Computed bulk modulus and volume per atom in crystals that contain tin

For 9 crystals that contain tin, we collect here the bulk modulus and volume per atom as obtained from PBEsol calculations carried out in CP2K. Unlike the other columns, the mean atomic mass is fixed by the formula and needs no calculation.

| crystal | structure | mean atomic mass (u) | bulk modulus (GPa) | volume per atom (Å³) |
|---|---|---|---|---|
| SiSn2 | P3m1 | 88.50 | 48 | 30.761 |
| SnPb | P4/mmm | 162.95 | 49 | 29.890 |
| SiGeSn2 | R3m | 84.53 | 51 | 28.938 |
| Si4GeSn3 | Pm | 67.64 | 59 | 26.260 |
| GeSn | C2/m | 95.67 | 58 | 23.853 |
| PtSn2 | fluorite | 144.17 | 97 | 23.349 |
| MgSnO3 | cubic perovskite | 38.20 | 143 | 13.145 |
| WSnO5 | Cc | 54.65 | 97 | 12.181 |
| Si2GeSnO8 | Pmmm | 31.29 | 222 | 9.552 |

The highest bulk modulus in the table belongs to Si2GeSnO8 (222 GPa), and the lowest to SiSn2 (48 GPa). The bulk modulus and the volume per atom broadly move in opposite directions: where the bulk modulus is higher, the volume per atom is usually smaller.

An example of an exception is provided by Si4GeSn3 and GeSn. The bulk modulus is higher for Si4GeSn3 (59 GPa) than for GeSn (58 GPa), but the volume per atom is larger for Si4GeSn3, at 26.260 Å³ against 23.853 Å³. The 3 crystals that contain oxygen have a mean bulk modulus of 154 GPa, compared with 60 GPa for the rest.